## Crystals that contain bromine: band gap, mean nearest-neighbour distance and density

The band gap, mean nearest-neighbour distance and density shown here for 8 crystals that contain bromine were not measured but calculated, with PBE as implemented in Quantum ESPRESSO 7.5. Values of the mean atomic mass were taken from the chemical formula and did not come from the calculations.

```
crystal              band gap (eV)  mean atomic mass (u)  mean nearest-neighbour distance (Å)  density (g/cm³)
Cs2IBr (R-3m)                  3.9                 118.2                                 3.77              3.6
Rb4CuPBr3 (P-6m2)              0.0                  75.1                                 3.14              3.0
Cs4RbBr2F3 (P4/mmm)            4.0                  83.4                                 3.36              4.5
KSn2Br5 (I4/mcm)               2.4                  84.5                                 2.93              4.2
WBrN (Cmmm)                    0.0                  92.6                                 2.21              9.2
Rb2BrCl (P4mm)                 4.0                  71.6                                 3.54              3.5
K5Br2N (P4/mmm)                0.0                  46.2                                 3.14              2.3
Ag2BrCl (R-3m)                 0.8                  82.8                                 2.85              5.9
```

On the whole, the mean nearest-neighbour distance increased with the band gap, so that crystals with a larger band gap mostly had a larger mean nearest-neighbour distance. This did not hold for Ag2BrCl and Rb4CuPBr3. The band gap of Ag2BrCl, 0.8 eV, exceeded that of Rb4CuPBr3, 0.0 eV, but the mean nearest-neighbour distance of Ag2BrCl was smaller, at 2.85 Å against 3.14 Å.